**Crystals that contain aluminium compared by mean nearest-neighbour distance and band gap**

Using VASP, the mean nearest-neighbour distance and band gap of 10 crystals that contain aluminium were calculated with PBEsol. The results are set out in the table below.

| crystal | mean nearest-neighbour distance (Å) | band gap (eV) |
|---|---|---|
| ZrAlW2C4 (C2/m) | 2.161 | 0.000 |
| AlIn4SbAs4 (Cm) | 2.585 | 0.000 |
| Ti3AlCu4 (Im-3m) | 2.614 | 0.000 |
| ZrAl2 (P6/mmm) | 2.691 | 0.000 |
| Al3Ir (Pmm2) | 2.652 | 0.000 |
| Al4GaAs2P3 (Cm) | 2.387 | 1.159 |
| AlAgS2 (P-4m2) | 2.332 | 1.447 |
| InAlN2 (Cmmm) | 2.113 | 1.610 |
| Al2B3N5 (Cm) | 1.558 | 2.443 |
| Al7GaN8 (Pmm2) | 1.896 | 3.099 |

Crystals with a larger band gap mostly have a smaller mean nearest-neighbour distance. Compare Al4GaAs2P3 with ZrAlW2C4. The band gap of Al4GaAs2P3 is 1.159 eV, that of ZrAlW2C4 0.000 eV, and yet the mean nearest-neighbour distance of Al4GaAs2P3 (2.387 Å) is larger than that of ZrAlW2C4 (2.161 Å). If we separate the 3 crystals that contain nitrogen from the rest, we find a mean band gap of 2.384 eV for them and of 0.372 eV for the others.